The data cover 7 point defects in crystals that contain platinum. For each one the table gives the distance to the site's neighbours and change in volume per atom. We calculated them with PBE, using VASP 6.6.1.

| crystal | crystal structure | defect | mean distance to neighbours (Å) | change in volume (%) |
|---|---|---|---|---|
| HfPtSi | Pnma | Co-doped, cell of 24 atoms | 2.40 | -1.292 |
| AlPt | P2_13 | 25% Ga | 2.64 | 0.794 |
| PtTeSe | P3m1 | Bi-doped, cell of 27 atoms | 2.79 | 4.022 |
| MgPtO2 | R-3m | Li-doped, cell of 28 atoms | 1.82 | 3.335 |
| LiPtF6 | R-3 | Sb-doped, cell of 32 atoms | 1.92 | 2.139 |
| Fe3Pt | Cu3Au type | 16.7% Co | 2.63 | -0.993 |
| PtBi2 | P31m | Au-doped, cell of 27 atoms | 2.96 | 0.312 |

In this table, the distance to the site's neighbours says little about the change in volume per atom. Au-doped PtBi2 has the largest distance to the site's neighbours in the table, 2.96 Å. Li-doped MgPtO2 has the smallest distance to the site's neighbours, 1.82 Å.